### Calculated distance to the site's neighbours and gap between filled and empty levels for silver-doped crystals that contain oxygen

Each row of the table is one of 16 silver-doped crystals that contain oxygen. The columns hold distance to the site's neighbours and gap between filled and empty levels, and these were computed in the unnamed code with PBEsol.

```
crystal      crystal structure                      defect  mean distance to neighbours (Å)  gap between filled and empty levels (eV)
TiSi2O6                     C2  Ag-doped, cell of 36 atoms                            1.959                                      0.00
WO3                     P4/ncc  Ag-doped, cell of 32 atoms                            1.987                                      0.00
Ge2SnO6                     C2  Ag-doped, cell of 36 atoms                            1.995                                      0.41
Ta2O5                     C2/c  Ag-doped, cell of 28 atoms                            2.008                                      0.47
BaTiO3                    Amm2  Ag-doped, cell of 40 atoms                            2.086                                      0.00
ZnAl2O4                 spinel  Ag-doped, cell of 56 atoms                            2.088                                      0.00
Mg2Zn5O7                   R3m  Ag-doped, cell of 42 atoms                            2.191                                      0.00
InGaZnO4                   R3m  Ag-doped, cell of 28 atoms                            2.202                                      0.16
MgZn5O6                   P3m1  Ag-doped, cell of 36 atoms                            2.211                                      0.00
Mg2GeO4                 spinel  Ag-doped, cell of 56 atoms                            2.226                                      0.00
MgTi2O5                   Cmcm  Ag-doped, cell of 48 atoms                            2.227                                      0.40
BiFeO3                     R3c  Ag-doped, cell of 40 atoms                            2.234                                      0.03
Ti3PbO7                 P2_1/m  Ag-doped, cell of 44 atoms                            2.277                                      0.06
Cd2SnO4                   Pbam  Ag-doped, cell of 28 atoms                            2.369                                      0.00
Ba2LaTaO6                 C2/m  Ag-doped, cell of 40 atoms                            2.424                                      0.29
Cd3Cu2Sn3O8                 C2  Ag-doped, cell of 32 atoms                            2.752                                      0.00
```

Put the gap between filled and empty levels column next to the distance to the site's neighbours column and no pattern appears. In this set there is no clear link between them. Ag-doped Cd3Cu2Sn3O8 has the largest distance to the site's neighbours in the table, 2.752 Å. At the other end, Ag-doped TiSi2O6 has the smallest distance to the site's neighbours, 1.959 Å.